The table lists the distance to the site's neighbours and change in volume per atom of 11 point defects in crystals that contain zinc, all calculated with PET-MAD-S 1.6 in UPET.

```
crystal	crystal structure	defect	mean distance to neighbours (Å)	change in volume (%)
Zn6TeSe3S2	P2	P-doped, cell of 24 atoms	2.33	-1.274
ZrZn4As2P2	P4/mmm	12.5% Ge	2.56	-0.363
Mg3Zn2O5	R-3m	Al-doped, cell of 70 atoms	1.96	-0.169
Zn2Cd2TeS3	P3m1	25% In	2.55	5.591
LaZn2	cubic Laves	25% Al	2.81	2.049
ZnSnAs2	R3m	25% Se	2.65	4.281
Zn5Te3Se2	I-4m2	As-doped, cell of 30 atoms	2.39	-1.542
Zn2PN3	Cmc2_1	12.5% Sb	1.96	2.944
ZnSe	Imm2	P-doped, −0.75% biaxial strain in the (110) plane, cell of 32 atoms	2.29	-0.319
MgZn3CdO5	R3m	Sn-doped, cell of 40 atoms	2.15	0.287
Ti2ZnPd	P4mm	In-doped, cell of 32 atoms	2.94	1.501
```

Of the crystals in the table, Zn2Cd2TeS3 with 25% In has the largest change in volume per atom, at 5.591 %, and As-doped Zn5Te3Se2 the smallest, at −1.542 %. As far as this table goes, the distance to the site's neighbours does not follow the change in volume per atom in any clear way. For the 3 crystals that contain selenium, the mean change in volume per atom comes to −1.045 %. The remaining crystals average 2.015 %.